# Formation energy and mean nearest-neighbour distance for a set of crystals of space group C2/m

The entries in the table are the formation energy and mean nearest-neighbour distance of 11 crystals of space group C2/m, computed with MACE-MPA-0+D3(BJ) in MACE. The mean atomic mass is simply obtained from the formula, whereas the other values come from the calculations.

| crystal | formation energy (eV/atom) | mean nearest-neighbour distance (Å) | mean atomic mass (u) |
|---|---|---|---|
| Mg2ZnCdSe4 | −0.8814 | 2.699 | 68 |
| AlCuBr4 | −1.0113 | 2.518 | 68 |
| Ce3HfO8 | −3.6673 | 2.261 | 61 |
| In2Ag3BiO6 | −1.1013 | 2.139 | 72 |
| CdSnO3 | −1.5834 | 2.064 | 56 |
| Mg2GeSnO6 | −2.2267 | 1.994 | 34 |
| ZrTiZn2O6 | −2.5788 | 1.952 | 37 |
| ScAlCu2O4 | −2.3204 | 1.883 | 33 |
| Al4GeO8 | −2.9234 | 1.805 | 24 |
| Zn2As2O7 | −1.4725 | 1.772 | 36 |
| SrC2 | −0.0454 | 1.750 | 37 |

As a rule, though not always, a crystal with a higher mean atomic mass also has a larger mean nearest-neighbour distance. The trend does not hold for SrC2 and ScAlCu2O4. With 37 u, SrC2 has the higher mean atomic mass (against 33 u for ScAlCu2O4), but its mean nearest-neighbour distance is smaller: 1.750 Å against 1.883 Å. The mean nearest-neighbour distance ranges from 1.750 Å for SrC2 to 2.699 Å for Mg2ZnCdSe4.